The table below lists 14 crystals that contain zirconium with their mean nearest-neighbour distance, effective electron mass and minimum direct gap, all of them calculated with PBE+D3(BJ) in the unnamed plane-wave code.

| crystal | structure | mean nearest-neighbour distance (Å) | electron mass (mₑ) | minimum direct gap (eV) |
|---|---|---|---|---|
| NaZr2HO5 | Cm | 1.8182 | 1.333 | 3.3 |
| MgZrO3 | P4mm | 2.0078 | 0.465 | 2.9 |
| ZrPbBr2O2 | P4mm | 2.5047 | 1.219 | 2.2 |
| ZrZnBr2O2 | P4mm | 2.3907 | 0.428 | 1.6 |
| ZrCdBr2O2 | P4mm | 2.4363 | 0.410 | 1.4 |
| Zr2TiSnN4Cl4 | Fmm2 | 2.2013 | 0.666 | 1.3 |
| ZrSeS | P3m1 | 2.5976 | 0.518 | 1.2 |
| ZrHfSe2S2 | P3m1 | 2.5904 | 0.500 | 1.2 |
| ZrSn2SeS5 | P3m1 | 2.5921 | 0.615 | 1.1 |
| Zr2SeS3 | P3m1 | 2.5771 | 0.555 | 1.0 |
| ZrPbN2 | P3m1 | 2.1326 | 0.384 | 1.0 |
| Zr4Se3S5 | Cm | 2.5797 | 0.518 | 0.6 |
| ZrHf3Se3S5 | Cm | 2.5730 | 0.498 | 0.5 |
| Zr4Se3S5 | Pm | 2.5814 | 0.582 | 0.5 |

In this table the effective electron mass and the minimum direct gap don't show any clear relation to each other. NaZr2HO5 comes out with the largest effective electron mass in the table, 1.333 mₑ, while ZrPbN2 has the smallest, 0.384 mₑ.